This table reports calculated formation energy and lattice parameter a for 13 crystals of space group R3 that contain platinum. All values come from r2SCAN calculations performed in VASP.

| crystal | formation energy (eV/atom) | a (Å) |
|---|---|---|
| Pt4Bi7Sb | -0.2928 | 9.47 |
| Pt4BiSb7 | -0.4996 | 9.29 |
| Pt4Bi3Sb5 | -0.4268 | 9.28 |
| PdPt3Te5Se3 | -0.2583 | 9.26 |
| Ti2Al9NiPt3 | -0.5917 | 7.40 |
| Ta3Nb3AlPt | -0.3432 | 7.32 |
| TiAl9Ni2Pt3 | -0.6887 | 7.32 |
| Ta3Nb3GaPt | -0.3242 | 7.31 |
| Nb3AlPtW3 | -0.1757 | 7.21 |
| Nb3AlPtMo3 | -0.2840 | 7.18 |
| Pd3PtSi4 | -0.3175 | 6.86 |
| Ni3PtSi4 | -0.3249 | 6.49 |
| Co3PtSi4 | -0.4130 | 6.35 |

- For the crystals listed, lattice parameter a and formation energy appear to be unrelated, at least in any clear way.
- Of the crystals in the table, 3 contain antimony. Their lattice parameter a averages 9.35 Å, against 7.27 Å for the others.
- Although Pt4BiSb7 and PdPt3Te5Se3 are close in lattice parameter a, at 9.29 Å and 9.26 Å, their formation energy differs markedly, being -0.4996 eV/atom and -0.2583 eV/atom respectively.
- Among the crystals in the table, Pt4Bi7Sb has the largest lattice parameter a, at 9.47 Å, and Co3PtSi4 has the smallest lattice parameter a, at 6.35 Å.